Bismuth-doped crystals: change in volume per atom, distance to the site's neighbours and substitution energy

Below are the change in volume per atom, distance to the site's neighbours and substitution energy of 10 bismuth-doped crystals. They come from PET-OMat-S calculations in UPET 0.3.1.

```
crystal   crystal structure                      defect  change in volume (%)  mean distance to neighbours (Å)  substitution energy (eV)
ZrTiO4                 P2/c  Bi-doped, cell of 24 atoms                   5.1                            2.418                      7.56
TiO2               P4_2/mnm  Bi-doped, cell of 24 atoms                   9.6                            2.237                      6.82
Si3N4                 I-43d  Bi-doped, cell of 28 atoms                   6.2                            2.176                      6.75
Ge3N4                 I-43d  Bi-doped, cell of 28 atoms                   4.7                            2.195                      3.83
WSiGe                    Cm  Bi-doped, cell of 36 atoms                   2.9                            2.828                      3.35
Mo3Te4                  R-3  Bi-doped, cell of 28 atoms                   4.9                            3.131                      2.50
Pd2Si          antifluorite  Bi-doped, cell of 24 atoms                   5.0                            2.743                      2.33
Si4Ge                  Imma  Bi-doped, cell of 30 atoms                   2.3                            2.660                      1.64
CdHg2Te3               P3m1  Bi-doped, cell of 24 atoms                   0.6                            2.862                      1.13
Cu2Sb                P4/nmm  Bi-doped, cell of 24 atoms                   1.1                            2.851                      0.38
```

Crystals with a higher substitution energy tend to have a larger change in volume per atom. Compare Bi-doped Ge3N4 with Bi-doped Pd2Si. The substitution energy of Bi-doped Ge3N4 is higher, at 3.83 eV against 2.33 eV. But its change in volume per atom is smaller, at 4.7 % against 5.0 %. The highest substitution energy in the table belongs to Bi-doped ZrTiO4 (7.56 eV). The lowest substitution energy belongs to Bi-doped Cu2Sb (0.38 eV). Defect energies are for neutral defects, with atoms exchanged with the pure elements.